**Calculated maximum atomic spin moment, density of states near the Fermi level and degree of spin polarisation near the Fermi level for crystals of three elements**

For 15 crystals of three elements I computed the maximum atomic spin moment, density of states near the Fermi level and degree of spin polarisation near the Fermi level using r2SCAN as implemented in VASP. The values are collected below. The geometries come from an earlier relaxation with LDA. The mean atomic mass is not a result of the calculations. It follows directly from the formula.

```
crystal    structure  mean atomic mass (u)  max. spin moment of an atom (μB)  DOS within 0.2 eV of the Fermi level (states/eV per atom)  degree of spin polarisation (%)
InTlCo4        P-6m2                 92.49                             1.939                                                       1.18                             73.2
FeNi3Pt4       P-4m2                126.53                             3.266                                                       0.78                             56.0
Fe5Co3Pd2     P4/mmm                 66.89                             3.049                                                       0.46                             50.0
LaCo3B         Pm-3m                 65.30                             0.411                                                       0.48                             74.9
TaAlCo6       P4/mmm                 70.19                             1.549                                                       0.81                             83.2
NbAlCo6       P4/mmm                 59.19                             1.544                                                       0.79                             83.2
Co3Au3Sn2        R3m                125.64                             1.886                                                       0.58                             48.2
AlCo6W        P4/mmm                 70.55                             1.554                                                       0.74                             73.8
Mg2CuO3        P-3m1                 26.69                             0.648                                                       0.68                            100.0
Fe3Ni4Pt      I4/mmm                 74.67                             3.177                                                       0.56                             47.7
Fe3Pd4Pt      I4/mmm                 98.54                             3.390                                                       0.49                             64.6
Fe3Ni3Pt2       P4mm                 91.72                             3.097                                                       0.62                             54.3
Fe3Co4Pt      I4/mmm                 74.79                             3.076                                                       0.46                             51.3
TiClF       P6_3/mmc                 34.10                             1.056                                                       0.58                             30.5
FeCoNi          C2/m                 57.82                             2.655                                                       0.73                             63.8
```

On the whole, the mean atomic mass is higher where the maximum atomic spin moment is larger. Fe3Ni4Pt does not fit this: its maximum atomic spin moment is larger than that of Co3Au3Sn2 (3.177 μB against 1.886 μB), yet its mean atomic mass is lower (74.67 u against 125.64 u).